## Gap between filled and empty levels, maximum atomic spin moment and change in volume per atom across point defects in crystals that contain oxygen

This table holds gap between filled and empty levels, maximum atomic spin moment and change in volume per atom for 10 point defects in crystals that contain oxygen, all calculated in the unnamed plane-wave code at the PBEsol level.

| crystal | crystal structure | defect | gap between filled and empty levels (eV) | max. spin moment of an atom (μB) | change in volume (%) |
|---|---|---|---|---|---|
| Zn2PHO5 | P-1 | Cu-doped, cell of 36 atoms | 0.725 | 0.6 | −0.2 |
| LaNbO4 | I4_1/a | Hf-doped, cell of 48 atoms | 0.000 | 0.1 | 0.0 |
| BaTiO3 | R3m | Rb-doped, cell of 45 atoms | 0.000 | 0.0 | 0.1 |
| ZrSiO4 | I4_1/a | 3.12% N | 1.036 | 0.5 | 0.4 |
| MgO | rock salt | Rh-doped, cell of 54 atoms | 0.629 | 0.7 | 0.6 |
| Sc2AlInO6 | R3 | Sn-doped, cell of 40 atoms | 0.000 | 0.1 | 1.2 |
| ZnO | wurtzite | Au-doped, cell of 36 atoms | 0.000 | 0.2 | 1.5 |
| V2Mn2O7 | C2/m | Nb-doped, cell of 33 atoms | 0.048 | 3.7 | 2.4 |
| MgSiO3 | Cmcm | Ga-doped, cell of 30 atoms | 0.000 | 0.1 | 3.0 |
| Li2FeCoO4 | R-3m | Cd-doped, cell of 32 atoms | 0.018 | 0.7 | 5.0 |

In most pairs of crystals, the one with the larger gap between filled and empty levels also has the larger maximum atomic spin moment. The tendency does not hold for ZrSiO4 with 3.12% N and Nb-doped V2Mn2O7. Despite a larger gap between filled and empty levels (1.036 eV against 0.048 eV), ZrSiO4 with 3.12% N has a smaller maximum atomic spin moment, 0.5 μB against 3.7 μB.